Formation energy, mean nearest-neighbour distance, density and density of states near the Fermi level in crystals that contain molybdenum

The table lists the formation energy, mean nearest-neighbour distance, density and density of states near the Fermi level of 16 crystals that contain molybdenum, calculated with SCAN in VASP 6.6.1.

| crystal | formation energy (eV/atom) | mean nearest-neighbour distance (Å) | density (g/cm³) | DOS within 0.2 eV of the Fermi level (states/eV per atom) |
|---|---|---|---|---|
| MoSi2 (I4/mmm) | -0.4558 | 2.59 | 6.3 | 0.07 |
| WMoSi2Ge2 (Cm) | -0.1966 | 2.60 | 9.5 | 0.08 |
| WMoSi2Ge2 (P4mm) | -0.1967 | 2.60 | 9.5 | 0.09 |
| ZrTaMoSi6 (P2) | -0.4211 | 2.55 | 6.8 | 0.28 |
| TaMoN2 (Imm2) | -0.8709 | 2.18 | 12.2 | 0.33 |
| TiMo3N4 (P2/m) | -0.8211 | 2.15 | 8.3 | 0.41 |
| TiMoSi2 (Pmm2) | -0.3716 | 2.60 | 5.8 | 0.42 |
| WMo (CsCl type) | -0.0177 | 2.72 | 14.9 | 0.46 |
| WMo7 (Im-3m) | -0.0076 | 2.72 | 11.4 | 0.47 |
| MoB2 (P6/mmm) | -0.2300 | 1.96 | 7.5 | 0.47 |
| TaMo2N3 (R32) | -0.7030 | 2.19 | 11.2 | 0.50 |
| Zr2Mo3N5 (R-3m) | -0.8852 | 2.19 | 8.3 | 0.50 |
| TiMoC (R3m) | -0.4591 | 2.10 | 6.8 | 0.68 |
| MoN (P-62m) | -0.2784 | 2.03 | 8.5 | 0.81 |
| AgMo7 (Im-3m) | 0.2839 | 2.73 | 10.3 | 0.81 |
| Nb3Al2Mo3 (R32) | -0.2417 | 2.60 | 7.9 | 0.93 |

Across the table, formation energy and mean nearest-neighbour distance tend to increase together: crystals with a higher formation energy mostly have a larger mean nearest-neighbour distance. MoB2 and TaMo2N3 run counter to this trend. The formation energy is -0.2300 eV/atom for MoB2 and -0.7030 eV/atom for TaMo2N3, whereas the mean nearest-neighbour distance is 1.96 Å and 2.19 Å, so that the mean nearest-neighbour distance of MoB2 is smaller despite its higher formation energy. MoN and Zr2Mo3N5 do not follow the tendency either. The formation energy of MoN (-0.2784 eV/atom) is higher than that of Zr2Mo3N5 (-0.8852 eV/atom), and the mean nearest-neighbour distance of MoN (2.03 Å) is nevertheless smaller than that of Zr2Mo3N5 (2.19 Å). The mean nearest-neighbour distance of AgMo7, 2.73 Å, is the largest mean nearest-neighbour distance in the set. At the other end lies MoB2, with 1.96 Å.